**Point defects in crystals that contain molybdenum: maximum atomic spin moment and maximum gap near the Fermi level**

For 6 point defects in crystals that contain molybdenum, we calculate the maximum atomic spin moment and maximum gap near the Fermi level with PBE, running the calculations in CP2K, and collect the results in the table below. The atomic positions and cell shapes are relaxed beforehand with r2SCAN.

```
crystal,crystal structure,defect,max. spin moment of an atom (μB),max. gap near the Fermi level (eV)
K2MoO4,spinel,12.5% V,0.3,4.05
Na2MoO4,spinel,"F-doped, cell of 28 atoms",0.8,3.19
Sr2ZnMoO6,I4/m,"Sr vacancy, cell of 29 atoms",0.0,2.33
CaMo2PbO8,I-4,"H interstitial, cell of 25 atoms",0.9,1.91
WMoSe2S2,–,"Bi-doped, sheet, cell of 36 atoms",0.3,1.18
WMoO6,P4cc,"N-doped, cell of 32 atoms",0.7,0.40
```

K2MoO4 with 12.5% V has the largest maximum gap near the Fermi level in the table, 4.05 eV, while N-doped WMoO6 has the smallest, 0.40 eV. This set of crystals reveals no clear connection between the maximum gap near the Fermi level and the maximum atomic spin moment.